The following table covers 10 point defects in crystals that contain chromium. The maximum atomic spin moment and density of states near the Fermi level given there were calculated in VASP with r2SCAN. The crystal structures had been relaxed beforehand with PBEsol.

\begin{tabular}{lrrrr}
\hline
crystal & crystal structure & defect & max. spin moment of an atom (μB) & DOS within 0.4 eV of the Fermi level (states/eV per atom) \\
\hline
CrIr3 & Cu3Au type & Pt-doped, cell of 32 atoms & 2.427 & 0.68 \\
Cr4InCuSe8 & F-43m & As-doped, cell of 28 atoms & 3.124 & 0.13 \\
Ti2CrN3 & P-3m1 & W-doped, cell of 24 atoms & 2.397 & 0.41 \\
TaCrC2 & R-3m & 14.3\% Mn & 2.718 & 0.33 \\
CrW2MoN4 & P-3m1 & W vacancy, cell of 31 atoms & 2.720 & 0.38 \\
Cr2Se3 & R-3 & Cr vacancy (site 3 of 3), cell of 29 atoms & 2.998 & 0.30 \\
CrSb2 & I4/mcm & Sb vacancy, cell of 23 atoms & 3.134 & 0.57 \\
CrO2 & rutile & 12.5\% Fe & 2.205 & 0.26 \\
CrCS & Pmn2\_1 & Cr vacancy, cell of 23 atoms & 2.026 & 0.43 \\
TaNbCr4 & F-43m & Mn-doped, cell of 24 atoms & 3.598 & 0.80 \\
\hline
\end{tabular}

The density of states near the Fermi level ranges from 0.13 states/eV per atom for As-doped Cr4InCuSe8 to 0.80 states/eV per atom for Mn-doped TaNbCr4. In this table, the maximum atomic spin moment and the density of states near the Fermi level do not appear to be related in any clear way. Pt-doped CrIr3 and W-doped Ti2CrN3 have nearly the same maximum atomic spin moment (2.427 μB and 2.397 μB) but clearly different values of density of states near the Fermi level (0.68 states/eV per atom and 0.41 states/eV per atom).